This table covers 13 films with (001) faces. Their band gap and ionisation energy were obtained from calculations with PW91 in SIESTA 5.4.2. The geometries used here come from an earlier relaxation with PBEsol.

| crystal | crystal structure | film | band gap (eV) | ionisation energy (eV) |
|---|---|---|---|---|
| MgGeO3(001) | C2/c | 7.6 Å | 1.87 | 6.4 |
| OsSe2(001) | Pa-3 | 5.9 Å | 0.21 | 4.8 |
| YNbO4(001) | P2/c | 7.9 Å | 3.51 | 7.1 |
| MnO2(001) | Pnma | 4.6 Å | 0.63 | 6.4 |
| SiGeO4(001) | P2_1 | 14.1 Å | 2.69 | 8.0 |
| ScN(001) | rock salt | 4.5 Å | 0.46 | 3.1 |
| K3SbS4(001) | I-43m | 19.2 Å | 2.14 | 5.5 |
| HfO2(001) | P2_1/c | 7.8 Å | 4.24 | 7.0 |
| NaClO4(001) | Cmcm | 7.1 Å | 5.81 | 7.4 |
| LiAlO2(001) | P4_12_12 | 4.7 Å | 3.57 | 6.2 |
| Pb2P2S7(001) | C2 | 14.6 Å | 1.78 | 5.8 |
| HfSO(001) | P2_13 | 11.3 Å | 2.10 | 5.1 |
| TiO2(001) | C2/m | 12.5 Å | 2.54 | 6.8 |

The ionisation energy ranges from 3.1 eV for ScN(001) to 8.0 eV for SiGeO4(001). The band gap and the ionisation energy tend to rise together in this table.

K3SbS4(001) has a larger band gap than MnO2(001) (2.14 eV against 0.63 eV), yet its ionisation energy is lower, at 5.5 eV against 6.4 eV. The 9 crystals that contain oxygen have a mean ionisation energy of 6.7 eV. For the others, the mean is 4.8 eV.